### Band gap, mean nearest-neighbour distance and formation energy for crystals of space group I-43d

Listed: 6 crystals of space group I-43d, with their band gap, mean nearest-neighbour distance and formation energy from SCAN calculations in VASP.

| crystal | band gap (eV) | mean nearest-neighbour distance (Å) | formation energy (eV/atom) |
|---|---|---|---|
| Si3N4 | 4.74 | 1.7407 | −1.2458 |
| Ge3N4 | 2.24 | 1.8453 | −0.1208 |
| Hf3N4 | 2.20 | 2.0368 | −1.7603 |
| Sn3N4 | 0.46 | 2.0531 | 0.2515 |
| Zr3As4 | 0.00 | 2.7867 | −1.0488 |
| Zr3P4 | 0.00 | 2.6998 | −1.2204 |

The mean nearest-neighbour distance is largest for Zr3As4 (2.7867 Å) and smallest for Si3N4 (1.7407 Å). Mean nearest-neighbour distance and band gap mostly run opposite: a larger mean nearest-neighbour distance usually means a smaller band gap.